## Worked example: band gap, formation energy and mean nearest-neighbour distance of crystals of space group C2

The band gap, formation energy and mean nearest-neighbour distance of 16 crystals of space group C2 were calculated with LDA. The program was CP2K 2026.2. The results are in the table. The mean atomic mass is not a calculated result. It follows from the formula. These calculations do not show whether all of these crystals can be made. Some exist only on paper.

| crystal | band gap (eV) | formation energy (eV/atom) | mean nearest-neighbour distance (Å) | mean atomic mass (u) |
|---|---|---|---|---|
| Si3Ge3N8 | 3.42 | -0.919 | 1.7491 | 29.6 |
| Al4N3F3 | 3.15 | -2.266 | 1.8557 | 20.7 |
| ScInGe2O7 | 3.01 | -2.388 | 1.7914 | 37.9 |
| MgZn3Se2S2 | 1.79 | -0.919 | 2.3511 | 55.3 |
| Al2Ag2SeS3 | 1.59 | -0.804 | 2.3201 | 55.6 |
| YAl2Ga2InN6 | 1.57 | -1.102 | 1.9627 | 40.1 |
| AlGa3In2P6 | 1.45 | -0.381 | 2.3739 | 54.3 |
| Mg2Ge2AsP3 | 1.41 | -0.277 | 2.3720 | 45.2 |
| Cd2AsP3 | 0.57 | -0.062 | 2.3383 | 65.4 |
| Al2GaAg3Se6 | 0.26 | -0.495 | 2.4462 | 76.8 |
| Al3Ag5 | 0.00 | -0.088 | 2.7256 | 77.5 |
| CsRbLa2Si8 | 0.00 | -0.165 | 2.6460 | 60.1 |
| TiNiSi2Ge2 | 0.00 | -0.111 | 2.5078 | 51.3 |
| In5As3N2 | 0.00 | -0.114 | 2.3023 | 82.7 |
| Sn4Pb6Te6SeS3 | 0.00 | -0.373 | 2.9668 | 132.9 |
| Sn2Pb3Te3SeS | 0.00 | -0.370 | 2.9802 | 135.3 |

Al2Ag2SeS3 and In5As3N2 are almost alike in mean nearest-neighbour distance, with 2.3201 Å and 2.3023 Å. In band gap they are clearly apart, with 1.59 eV and 0.00 eV. Crystals with a larger mean nearest-neighbour distance mostly have a smaller band gap. The trend fails for AlGa3In2P6 and In5As3N2. Their mean nearest-neighbour distance values are 2.3739 Å and 2.3023 Å. Their band gap values are 1.45 eV and 0.00 eV. The band gap of AlGa3In2P6 is larger, although its mean nearest-neighbour distance is larger. Split the table in two. The 4 crystals that contain nitrogen have a mean band gap of 2.04 eV. The rest have 0.84 eV.